Calculated volume per atom and density of crystals that contain carbon

We report calculated volume per atom and density for 12 crystals that contain carbon. Calculations used PBE in the unnamed code.

| crystal | volume per atom (Å³) | density (g/cm³) |
|---|---|---|
| KC (R3m) | 40.7 | 1.04 |
| TiAl2C2 (P6/mmm) | 18.6 | 2.25 |
| Si2C (antifluorite) | 12.9 | 2.94 |
| ScSi3C4 (P-43m) | 11.7 | 3.13 |
| BaC3 (P6_3/mmc) | 21.0 | 3.42 |
| Zr2SiC2 (P-3m1) | 16.5 | 4.73 |
| ZrC (WC type) | 13.6 | 6.30 |
| PdC3 (Im-3m) | 8.8 | 6.69 |
| WC3 (P6_3/mmc) | 9.2 | 9.87 |
| Os2SiC2 (P6mm) | 14.3 | 10.05 |
| TaC3 (Cu3Au type) | 8.9 | 10.07 |
| TaMo2C3 (P6_3/mmc) | 10.7 | 10.62 |

KC has the largest volume per atom in the table (40.7 Å³), and PdC3 has the smallest volume per atom (8.8 Å³). Crystals with a larger volume per atom tend to have a lower density.

Zr2SiC2 deviates from this trend: its volume per atom (16.5 Å³) exceeds that of Si2C (12.9 Å³), yet its density (4.73 g/cm³) is higher than that of Si2C (2.94 g/cm³). Density is the mean atomic mass divided by the volume per atom. For Zr2SiC2 the mean atomic mass is 46.91 u, against 22.73 u for Si2C, which makes Zr2SiC2 denser despite its larger volume per atom. A further deviation occurs for Os2SiC2 and ScSi3C4. With volume per atom values of 14.3 Å³ and 11.7 Å³, Os2SiC2 has the larger volume per atom, yet its density (10.05 g/cm³) is higher than that of ScSi3C4 (3.13 g/cm³). Although Os2SiC2 has the larger volume per atom, it is denser than ScSi3C4 because its atoms are heavier on average (86.51 u against 22.16 u). Density being the mean atomic mass over the volume per atom, the mass difference outweighs the volume difference.